### Calculated volume per atom, elastic constant C12, formation energy and elastic constant C33 of crystals of space group I-4m2

The table below gives calculated values of the volume per atom, elastic constant C12, formation energy and elastic constant C33 for 14 crystals of space group I-4m2. All calculations used SevenNet-0 as implemented in SevenNet.

| crystal | volume per atom (Å³) | C12 (GPa) | formation energy (eV/atom) | C33 (GPa) |
|---|---|---|---|---|
| Li2ScInO4 | 10.869 | 115.64 | -2.37 | 80.5 |
| Sc2GeTe4 | 29.634 | 21.64 | -0.85 | 83.7 |
| GaIn4As2P3 | 26.438 | 31.56 | -0.24 | 85.9 |
| MgCdSi | 22.596 | 21.05 | 0.25 | 91.7 |
| Ga5SbP4 | 22.210 | 42.78 | -0.34 | 93.5 |
| InAgAu2 | 19.002 | 102.65 | -0.14 | 111.5 |
| ErMnCoSi2 | 15.009 | 103.19 | -0.74 | 192.7 |
| TaAl2Ru | 15.449 | 198.77 | -0.48 | 210.9 |
| SnSiO4 | 11.593 | 107.79 | -1.94 | 246.4 |
| TiMoC | 12.788 | 102.23 | -0.64 | 280.2 |
| LaTaSiGeO8 | 12.600 | 71.70 | -2.57 | 392.4 |
| Zr2SiGeO8 | 11.776 | 73.41 | -2.81 | 409.4 |
| Ti2SiGeO8 | 10.420 | 162.74 | -2.50 | 425.8 |
| Hf2SiGeO8 | 11.428 | 84.06 | -2.92 | 434.6 |

TaAl2Ru shows the highest elastic constant C12 in the set, 198.77 GPa, and MgCdSi the lowest, 21.05 GPa. Across the table, elastic constant C12 and volume per atom broadly move in opposite directions.

For TaAl2Ru and Hf2SiGeO8, the trend does not hold: the elastic constant C12 is 198.77 GPa for TaAl2Ru and 84.06 GPa for Hf2SiGeO8, whereas the volume per atom is 15.449 Å³ and 11.428 Å³, respectively, so the volume per atom of TaAl2Ru is larger. A further exception is InAgAu2 compared with LaTaSiGeO8: its elastic constant C12 is higher (102.65 GPa against 71.70 GPa), yet its volume per atom is larger (19.002 Å³ against 12.600 Å³). Down the group, the elastic constant C12 varies non-monotonically (Ti2SiGeO8 162.74 GPa, Zr2SiGeO8 73.41 GPa, Hf2SiGeO8 84.06 GPa).